### Poisson's ratio, bulk modulus and Young's modulus in a set of crystals that contain lanthanum

Here are 8 crystals that contain lanthanum. The columns show Poisson's ratio, bulk modulus and Young's modulus. These are calculated values. The method is PET-OMat-S, and the program is UPET.

| crystal | structure | Poisson's ratio | bulk modulus (GPa) | Young's modulus (GPa) |
|---|---|---|---|---|
| LaCe2Ir9 | R3m | 0.3621 | 193 | 159 |
| LaMg2Pt9 | R-3m | 0.4116 | 161 | 85 |
| La2Pt2SiGe | Pmm2 | 0.3940 | 99 | 63 |
| LaMg2Ge2 | P-3m1 | 0.3026 | 51 | 60 |
| LaAl | CsCl type | 0.2483 | 50 | 75 |
| Cs3LaLu2S6 | C2/m | 0.2586 | 40 | 58 |
| Cs3La2LuS6 | C2/m | 0.2599 | 38 | 54 |
| CsLaS2 | R-3m | 0.2674 | 36 | 50 |

There is a trend here. Where the Young's modulus is higher, the bulk modulus is mostly higher as well. LaAl and La2Pt2SiGe break this trend. LaAl has the higher Young's modulus of the two, 75 GPa against 63 GPa. Yet its bulk modulus is lower: 50 GPa against 99 GPa. Among these crystals, LaCe2Ir9 has the highest Young's modulus. CsLaS2 has the lowest one.